Results for point defects in crystals that contain oxygen: maximum gap near the Fermi level and maximum atomic spin moment

For 10 point defects in crystals that contain oxygen, the table gives the maximum gap near the Fermi level and maximum atomic spin moment as calculated with PW91. The calculations were run in GPAW 26.7.0. The calculations start from structures that were relaxed earlier with PBEsol.

```
crystal    crystal structure                                                                               defect  max. gap near the Fermi level (eV)  max. spin moment of an atom (μB)
ZnSnO3                  C2/m                                                                              16.7% N                               0.205                             0.282
FeOF                  Pmn2_1                                                          F vacancy, cell of 23 atoms                               0.345                             3.513
ZnGa2O4               spinel                                                           Au-doped, cell of 28 atoms                               0.774                             0.467
ZrTi3O8                   Cm                                           Ti vacancy (site 3 of 3), cell of 35 atoms                               1.398                             0.400
ZnCdSn2O6                 R3                                                         Cd vacancy, cell of 39 atoms                               1.455                             0.109
Zn2Sn3O8              P6_3mc                                           Zn vacancy (4-fold site), cell of 25 atoms                               1.574                             0.264
ZrHf2SnO8               Pmmm                                           Hf vacancy (site 2 of 2), cell of 23 atoms                               1.962                             0.453
Li2TaNbO6                 R3                                                         Nb vacancy, cell of 39 atoms                               2.137                             0.595
SiO2                  P3_221                                                         Si vacancy, cell of 26 atoms                               4.089                             0.607
ZnBe3O4                I-42m  Be vacancy (site 2 of 2), +0.5% biaxial strain in the (001) plane, cell of 39 atoms                               4.405                             0.178
```

The maximum gap near the Fermi level ranges from 0.205 eV for ZnSnO3 with 16.7% N to 4.405 eV for the Be vacancy in ZnBe3O4. There is no clear connection here between the maximum gap near the Fermi level and the maximum atomic spin moment.